The table summarizes PBEsol results from VASP 6.6.1 for the refractive index, birefringence and band gap of 8 crystals of space group P3m1.

| crystal | long-wavelength refractive index | birefringence, extraordinary less ordinary index | band gap (eV) |
|---|---|---|---|
| RbKGeF6 | 1.5 | -0.016 | 6.0 |
| TiGe3O8 | 1.6 | 0.000 | 3.2 |
| Ti3GeO8 | 1.7 | -0.003 | 3.5 |
| YBiO3 | 2.5 | 0.003 | 2.3 |
| Hf2TiPb3O9 | 2.6 | -0.070 | 2.7 |
| ZrHfTiPb3O9 | 2.6 | -0.078 | 2.8 |
| SiC5 | 2.6 | -0.022 | 1.0 |
| B3AsP2 | 3.1 | 0.015 | 0.9 |

- The refractive index spans from 1.5 for RbKGeF6 up to 3.1 for B3AsP2.
- Looking down the table, the crystals with a larger band gap mostly show a lower refractive index.
- ZrHfTiPb3O9 does not fit this tendency: its band gap is larger than that of YBiO3 (2.8 eV against 2.3 eV), yet its refractive index is higher (2.6 against 2.5).
- The mean refractive index is 1.6 among the 3 crystals that contain germanium and 2.7 among the rest.